# Exercise: comparing volume per atom and density across elemental crystals

Here we look at 11 elemental crystals. Their volume per atom and density were calculated with r2SCAN, using VASP, and are collected in the table.

```
crystal  structure  volume per atom (Å³)  density (g/cm³)
Co           Fd-3m                 11.28             8.68
Pd            Fmmm                 16.27            10.86
Li          I4/mmm                 18.80             0.61
Se             fcc                 20.33             6.45
Cl           Pm-3m                 22.88             2.57
N            P2_13                 24.58             0.95
Au         diamond                 28.19            11.60
Bi            P2/m                 34.29            10.12
Na             fcc                 37.15             1.03
La          P6/mmm                 37.53             6.15
Sb         diamond                 41.57             4.86
```

In this table, the volume per atom and the density show no clear relation. To find the density, divide the mean atomic mass by the volume per atom. If the mass is given in u and the volume in Å³, a factor of 1.6605 converts the result to g/cm³.